Sheets that contain chlorine, minimum direct gap and electron affinity

Below are 13 sheets that contain chlorine with their minimum direct gap and electron affinity. I computed every value in GPAW at the HSE06@PBE level. I took the crystal structures as relaxed with r2SCAN+D3(BJ) and did not relax them again.

| crystal | form | minimum direct gap (eV) | electron affinity (eV) |
|---|---|---|---|
| AlClO | 2 layers | 7.6 | 1.4 |
| YCl3 | single layer | 6.6 | 2.7 |
| ZnGeCl6 | 2 layers | 4.0 | 4.7 |
| AlCl3 | single layer | 7.1 | 1.8 |
| Bi2BrClO2 | 2 layers | 3.9 | 4.6 |
| MgCd2Cl6 | 2 layers | 5.4 | 3.5 |
| Cd3Br4Cl2 | 2 layers | 4.4 | 3.8 |
| Mg3ICl5 | single layer | 6.1 | 1.8 |
| Cd2I3Cl | 3 layers | 2.9 | 4.0 |
| Zn3CdCl8 | 2 layers | 5.6 | 3.2 |
| GaTeCl | single layer | 3.4 | 3.8 |
| CdCl2 | 3 layers | 5.0 | 3.9 |
| AgBiCl2O | single layer | 2.6 | 3.5 |

The minimum direct gap ranges from 2.6 eV for AgBiCl2O up to 7.6 eV for AlClO. I see a tendency for crystals with a larger electron affinity to have a smaller minimum direct gap, with some exceptions. This does not hold for ZnGeCl6 and AgBiCl2O: ZnGeCl6 has the larger electron affinity of the two, 4.7 eV against 3.5 eV, and still the larger minimum direct gap, 4.0 eV against 2.6 eV.